For 17 antimony-doped crystals, we calculated the substitution energy, distance to the site's neighbours and change in volume per atom with r2SCAN, using VASP. The results are collected in the table below.

| crystal | crystal structure | defect | substitution energy (eV) | mean distance to neighbours (Å) | change in volume (%) |
|---|---|---|---|---|---|
| Sn3PbTe4 | Cmmm | Sb-doped, cell of 32 atoms | 0.9 | 3.103 | −1.01 |
| ZnCdTe2 | R3m | Sb-doped, cell of 28 atoms | 2.5 | 3.085 | 2.46 |
| Ti4AlGeC2 | P-6m2 | Sb-doped, cell of 32 atoms | 0.5 | 2.945 | 1.42 |
| In6As5P | P3m1 | Sb-doped, cell of 48 atoms | 0.5 | 2.763 | 0.93 |
| MgHgSe2 | P6_3mc | Sb-doped, cell of 32 atoms | 2.9 | 2.746 | 1.57 |
| Pd2Si | P-62m | Sb-doped, cell of 27 atoms | 0.6 | 2.728 | 2.64 |
| CdS | zinc blende | Sb-doped, cell of 32 atoms | 3.3 | 2.683 | 2.34 |
| ZnHgTeS | Pmm2 | Sb-doped, cell of 32 atoms | 1.2 | 2.653 | −0.29 |
| Si5Ge7 | P3m1 | Sb-doped, cell of 36 atoms | 1.0 | 2.626 | 1.93 |
| SiGe2 | P3m1 | Sb-doped, cell of 24 atoms | 1.1 | 2.609 | 2.98 |
| Si6Ge | R3m | Sb-doped, cell of 42 atoms | 1.3 | 2.568 | 0.93 |
| YRu2Si2 | I4/mmm | Sb-doped, cell of 25 atoms | 1.2 | 2.560 | 2.53 |
| Zn6TeSe3S2 | P3m1 | Sb-doped, cell of 36 atoms | 2.6 | 2.553 | 1.20 |
| Cu2PS4 | I-42m | Sb-doped, cell of 56 atoms | 1.1 | 2.366 | 0.63 |
| AlN | wurtzite | Sb-doped, cell of 72 atoms | 7.3 | 2.235 | 1.69 |
| SiGeSn2O8 | Cmmm | Sb-doped, cell of 48 atoms | 1.9 | 2.041 | 2.51 |
| SnC7 | P-43m | Sb-doped, cell of 32 atoms | 1.4 | 1.941 | 0.42 |

- Knowing the change in volume per atom of a crystal in this set says little about its substitution energy.
- The mean change in volume per atom is 2.25 % among the 6 entries that contain silicon and 1.03 % among those that do not.
- Sb-doped SiGe2 has the largest change in volume per atom in the table, at 2.98 %, and Sb-doped Sn3PbTe4 has the smallest change in volume per atom, at −1.01 %.

Each defect is neutral, and its energy is defined for atoms exchanged with the pure elements.